Calculated values of the maximum gap near the Fermi level and defect formation energy are reported for 8 point defects in crystals that contain aluminium. The unnamed code was used throughout, with r2SCAN+rVV10 as the method.

| crystal | crystal structure | defect | max. gap near the Fermi level (eV) | defect formation energy (eV) |
|---|---|---|---|---|
| ScAlGaInO6 | R3 | Al-on-In antisite, cell of 40 atoms | 4.1 | -3.1 |
| ScAl3Ga2N6 | Cm | Sc-on-Ga antisite (site 1 of 2), cell of 36 atoms | 3.8 | -2.2 |
| AlInP2 | Pmc2_1 | Al-on-In antisite, cell of 32 atoms | 1.8 | -0.7 |
| Sr6AlGaN6 | P-6 | H interstitial, cell of 29 atoms | 0.7 | 0.0 |
| AlIn3N4 | P-43m | N vacancy, cell of 31 atoms | 1.7 | 2.4 |
| ScAlN2 | P4/mmm | N vacancy (next to 4 Al and 2 Sc), cell of 63 atoms | 0.7 | 4.1 |
| Sc3Al3GaIn4BN12 | P3 | N vacancy (site 1 of 8), cell of 23 atoms | 0.8 | 4.3 |
| ScAl3O6 | R3 | Al vacancy (site 3 of 3), cell of 39 atoms | 5.1 | 12.8 |

Among the crystals considered, the Al vacancy in ScAl3O6 has the highest defect formation energy, at 12.8 eV, while the lowest defect formation energy, -3.1 eV, is obtained for the Al-on-In antisite in ScAlGaInO6. For the crystals in the table, the maximum gap near the Fermi level gives no clear indication of the defect formation energy. Averaged over the 4 crystals that contain gallium, the defect formation energy is -0.3 eV. For the rest of the table, the average is 4.7 eV. The energies reported for the defects, which are all neutral, correspond to the exchange of atoms with the pure elements.